**How crystals that contain oxygen compare in maximum atomic spin moment and minimum direct gap**

Using PBE+U as implemented in SIESTA, we computed the maximum atomic spin moment and minimum direct gap of 11 crystals that contain oxygen, and the table shows them side by side. These calculations start from structures that had already been relaxed with PBEsol. Mean atomic masses are fixed by the formula alone and are not outputs of the calculations.

```
crystal,mean atomic mass (u),max. spin moment of an atom (μB),minimum direct gap (eV)
BaTiFe2O6 (R3),39.3,4.096,1.864
TiMnO3 (R-3),30.2,4.454,2.420
CaTiFe2O6 (R3),29.6,4.103,2.121
SrTiFe2O6 (R3),34.3,4.090,2.002
BaHfFe2O6 (R3),52.4,4.010,2.127
ZrTiMn2O6 (R3),34.5,4.528,2.740
TiFe2O5 (Cmcm),29.9,4.144,2.388
Fe2SnPbO6 (R3),53.4,4.119,1.217
MnCO3 (R-3c),23.0,4.664,4.192
InNi2SbO6 (R3),45.0,1.686,1.300
MgMn2O4 (Fddd),28.3,3.791,1.783
```

In most rows, maximum atomic spin moment and minimum direct gap move together: a larger maximum atomic spin moment usually comes with a larger minimum direct gap. Fe2SnPbO6 and BaHfFe2O6 do not fit the pattern. The maximum atomic spin moment of Fe2SnPbO6, 4.119 μB, is larger than that of BaHfFe2O6, 4.010 μB, but its minimum direct gap is smaller: 1.217 eV versus 2.127 eV. No simple trend in maximum atomic spin moment appears down the group: CaTiFe2O6 4.103 μB, SrTiFe2O6 4.090 μB, BaTiFe2O6 4.096 μB.